The table that follows gathers 11 films that contain copper together with their mean nearest-neighbour distance and surface energy. The values are not measured but calculated, with PET-OMat-S as implemented in UPET.

| crystal | crystal structure | film | mean nearest-neighbour distance (Å) | surface energy (J/m²) |
|---|---|---|---|---|
| Cu2Sn3(0001) | P6_3/mmc | 12.6 Å | 2.66 | 0.6 |
| TaCuO3(11-20) | R-3c | 10.3 Å | 1.91 | 0.7 |
| NiCuSb2(11-20) | P-3m1 | 4.0 Å | 2.49 | 0.7 |
| CuAuSn2(010) | Imm2 | 10.7 Å | 2.67 | 0.9 |
| NbCu(10-10) | NiAs type | 10.3 Å | 2.41 | 1.1 |
| ZrCuSn2(100) | P4/nmm | 6.2 Å | 2.81 | 1.2 |
| Cu3Pt(111) | Cu3Au type | 8.5 Å | 2.59 | 1.5 |
| Al5Ni2Cu3(010) | Cm | 8.0 Å | 2.44 | 1.5 |
| NiCu3(110) | Pmmm | 8.3 Å | 2.49 | 1.6 |
| NiCu2Pt(010) | C2/m | 5.3 Å | 2.48 | 2.0 |
| NiCu(11-20) | WC type | 4.9 Å | 2.41 | 2.1 |

- No crystal in the table exceeds NiCu(11-20) in surface energy (2.1 J/m²), and none falls below Cu2Sn3(0001) (0.6 J/m²).
- For these crystals, mean nearest-neighbour distance and surface energy seem to vary independently of one another.
- I find NiCuSb2(11-20) and NiCu2Pt(010) almost equal in mean nearest-neighbour distance (2.49 Å and 2.48 Å), yet far apart in surface energy (0.7 J/m² and 2.0 J/m²).
- The mean surface energy is 1.6 J/m² for the 5 crystals that contain nickel and 1.0 J/m² for all the others.